**Computed change in volume per atom and density of states near the Fermi level for a set of point defects in crystals that contain tin**

We calculate the change in volume per atom and density of states near the Fermi level of 12 point defects in crystals that contain tin with r2SCAN, using the unnamed code, and collect the results in the table below.

```
crystal,crystal structure,defect,change in volume (%),DOS within 0.4 eV of the Fermi level (states/eV per atom)
AuSn,NiAs type,12.5% Ag,0.09,0.4
ThCoSn,P-62m,"Ga-doped, cell of 27 atoms",-1.22,0.5
Si7Sn,P3m1,"Mg-doped, cell of 32 atoms",1.58,0.1
CuAg2Sn,Pmm2,12.5% Au,1.10,0.3
Au5Sn,R32,"Ca-doped, cell of 24 atoms",0.85,0.3
IrSn2,fluorite,12.5% Ge,-2.36,0.4
CdCu2SnTe2Se2,Fmm2,"Zn-doped, cell of 32 atoms",1.51,0.2
Si3GeSn4,R3m,"25% In, +1% biaxial strain in the (0001) plane",1.98,0.2
Sn,diamond,6.25% Fe,-2.94,0.3
Cu3Sn,P6_3/mmc,"Bi-doped, cell of 24 atoms",2.23,0.3
Si2GeSn,P3m1,"Bi-doped, cell of 36 atoms",1.81,0.2
Zr2SnC,P6_3/mmc,"B-doped, cell of 32 atoms",0.89,0.3
```

The change in volume per atom ranges from -2.94 % for Sn with 6.25% Fe up to 2.23 % for Bi-doped Cu3Sn. The density of states near the Fermi level and the change in volume per atom mostly move in opposite directions: where the density of states near the Fermi level is higher, the change in volume per atom is usually smaller. Bi-doped Cu3Sn and Zn-doped CdCu2SnTe2Se2 go against the tendency. The density of states near the Fermi level of Bi-doped Cu3Sn is higher (0.3 states/eV per atom, compared with 0.2 states/eV per atom), and still its change in volume per atom is larger: 2.23 % compared with 1.51 %.